Films with (11-20) faces: surface energy and minimum direct gap

I calculated the surface energy and minimum direct gap of 14 films with (11-20) faces with PBE, using Quantum ESPRESSO, and collected the results in the following table.

| crystal | crystal structure | film | surface energy (J/m²) | minimum direct gap (eV) |
|---|---|---|---|---|
| Ca2NF(11-20) | R-3m | 7.1 Å | 1.10 | 1.0 |
| Al2CS(11-20) | P3m1 | 3.5 Å | 0.89 | 2.2 |
| Al2GaP3(11-20) | P3m1 | 7.8 Å | 0.84 | 1.6 |
| ZnBeO2(11-20) | P3m1 | 4.5 Å | 0.69 | 2.7 |
| AlGa2P3(11-20) | P3m1 | 3.9 Å | 0.62 | 2.1 |
| Ga3In2As5(11-20) | R3m | 6.3 Å | 0.50 | 0.8 |
| La2Se2S(11-20) | P-6m2 | 7.0 Å | 0.50 | 0.8 |
| KBiO3(11-20) | R-3c | 6.0 Å | 0.47 | 0.2 |
| ZnS(11-20) | P6_3mc | 9.6 Å | 0.39 | 2.5 |
| Cu3AuSO(11-20) | R3m | 13.1 Å | 0.39 | 1.0 |
| Al2Ga2InSb5(11-20) | R3m | 4.5 Å | 0.37 | 1.4 |
| MgZn4Se4S(11-20) | R3m | 8.1 Å | 0.32 | 2.1 |
| AlGaPN(11-20) | P3m1 | 7.0 Å | 0.30 | 1.5 |
| Zn4CdSe5(11-20) | R3m | 4.1 Å | 0.21 | 2.2 |

Ca2NF(11-20) had the highest surface energy of all the crystals, 1.10 J/m², whereas the surface energy of Zn4CdSe5(11-20) was the lowest, 0.21 J/m². No clear relation between minimum direct gap and surface energy could be seen in this table. The 3 crystals that contain selenium had a mean surface energy of 0.34 J/m², while the mean for the remaining crystals was 0.60 J/m².